Calculated net spin moment per atom and degree of spin polarisation near the Fermi level of crystals of space group P4/mmm

Here we collect 17 crystals of space group P4/mmm and their net spin moment per atom and degree of spin polarisation near the Fermi level. Every value was calculated with r2SCAN, using VASP. The crystal structures had been relaxed with PBEsol before these calculations.

| crystal | net moment per atom (μB) | degree of spin polarisation (%) |
|---|---|---|
| Ca2FeCuO4 | 0.455 | 7.0 |
| LaMnAu2 | 1.071 | 16.7 |
| TiCrN2 | 0.633 | 21.6 |
| MnCo7 | 1.943 | 56.5 |
| Ba2TaFeO6 | 0.468 | 67.4 |
| ZrCrN2 | 0.774 | 36.2 |
| FeCo7 | 1.908 | 64.0 |
| Mn6SiSnC2 | 1.515 | 34.6 |
| LiErAg2 | 0.695 | 62.6 |
| NiAg2Rh | 0.350 | 64.8 |
| BaFe2SnO6 | 0.749 | 29.1 |
| CaCoO2 | 0.521 | 78.0 |
| Fe4Ni3Pt | 1.722 | 48.9 |
| Fe5Co3Pt2 | 2.114 | 47.2 |
| Mn2Co2N | 1.906 | 10.2 |
| MnCu3N | 0.659 | 53.5 |
| Mn3Zn4Mo | 1.315 | 14.8 |

Sorting by net spin moment per atom does not bring the degree of spin polarisation near the Fermi level into any recognisable order. The 5 crystals that contain cobalt have a mean net spin moment per atom of 1.678 μB, the others one of 0.867 μB.